**Calculated volume per atom and density of crystals of space group Amm2**

Calculations with PBEsol in GPAW 26.7.0 supply the volume per atom and density of 16 crystals of space group Amm2, and these values make up the table below. It should be kept in mind that the mean atomic mass follows from the formula alone and is not a computed result.

| crystal | volume per atom (Å³) | density (g/cm³) | mean atomic mass (u) |
|---|---|---|---|
| Al11Ga | 16.399 | 3.09 | 30.54 |
| NbMoO5 | 13.298 | 4.80 | 38.41 |
| BaSrTi2O6 | 12.300 | 5.63 | 41.67 |
| SrZrO3 | 14.088 | 5.35 | 45.37 |
| NaTaO3 | 12.350 | 6.78 | 50.39 |
| BaGeO3 | 13.833 | 6.19 | 51.59 |
| Hf4Ti4CN7 | 10.589 | 9.95 | 63.47 |
| Ni3Pd2RuSi3 | 12.220 | 8.67 | 63.80 |
| NbWSi4 | 14.133 | 7.62 | 64.85 |
| Na4Au2CS | 19.405 | 5.67 | 66.25 |
| TiSnPb2O6 | 13.071 | 8.60 | 67.70 |
| Ni3Cu3Sn2 | 13.060 | 9.60 | 75.52 |
| Zr3Ru2WSi3 | 15.814 | 8.68 | 82.66 |
| In5Ag3 | 21.176 | 8.80 | 112.21 |
| AuBiS2 | 21.265 | 9.18 | 117.52 |
| GaPt | 16.831 | 13.06 | 132.40 |

On the whole, crystals with a higher density also have a higher mean atomic mass. The tendency does not hold in every case. Compare Hf4Ti4CN7 and TiSnPb2O6: the former has the higher density (9.95 g/cm³ against 8.60 g/cm³), but its mean atomic mass is lower (63.47 u against 67.70 u). TiSnPb2O6 is the less dense of the two, although its atoms are heavier. The reason is that they take up more room: the volume per atom is 13.071 Å³ for TiSnPb2O6 against 10.589 Å³ for Hf4Ti4CN7. Since density is the mean atomic mass divided by the volume per atom, this accounts fully for the difference.